## Results: density, mean nearest-neighbour distance and net spin moment per atom of crystals of space group Pmma

Below are the density, mean nearest-neighbour distance and net spin moment per atom of 10 crystals of space group Pmma. Every value was computed with PBEsol using the unnamed plane-wave code.

| crystal | density (g/cm³) | mean nearest-neighbour distance (Å) | net moment per atom (μB) |
|---|---|---|---|
| CoNiSn2 | 8.849 | 2.5398 | 0.11 |
| VCrB4 | 5.355 | 1.8905 | 0.16 |
| TiAu | 12.520 | 2.7932 | 0.25 |
| Y2MnCo2Ni | 7.618 | 2.6156 | 0.46 |
| ThErAu2 | 13.499 | 2.9930 | 0.63 |
| MnPtTe2 | 10.177 | 2.7349 | 0.80 |
| MnPtSe2 | 9.616 | 2.5504 | 0.80 |
| MnPtTeSe | 9.660 | 2.6095 | 0.82 |
| FeNi | 8.826 | 2.4639 | 1.57 |
| MnFe3 | 8.580 | 2.3850 | 1.76 |

The density ranges from 5.355 g/cm³ for VCrB4 up to 13.499 g/cm³ for ThErAu2. There is a general tendency here: where the mean nearest-neighbour distance is larger, the density is usually higher as well. This does not hold for Y2MnCo2Ni and CoNiSn2. The mean nearest-neighbour distance of Y2MnCo2Ni is larger (2.6156 Å against 2.5398 Å), but its density of 7.618 g/cm³ is lower than the 8.849 g/cm³ of CoNiSn2.